Single layers, calculated electron affinity and band gap

Listed below are the electron affinity and band gap of 10 single layers. All values were obtained from calculations with LDA in GPAW 26.7.0 with local orbitals. The crystal structures had been relaxed with r2SCAN before these calculations.

| crystal | electron affinity (eV) | band gap (eV) |
|---|---|---|
| HgGeBr6 | 5.39 | 1.31 |
| InSe | 4.56 | 1.36 |
| ZnGeBr6 | 5.45 | 1.39 |
| CdGeBr6 | 5.45 | 1.41 |
| MgGeBr6 | 5.58 | 1.52 |
| GaSe | 3.94 | 1.81 |
| AlSe | 3.85 | 1.88 |
| CdMoSO6 | 6.16 | 2.76 |
| CdMoTeO6 | 5.12 | 3.07 |
| CdMoSeO6 | 5.47 | 3.12 |

The smallest electron affinity is obtained for AlSe, with 3.85 eV, and the largest for CdMoSO6, with 6.16 eV. The values of the electron affinity and of the band gap show no evident relation to each other in this table.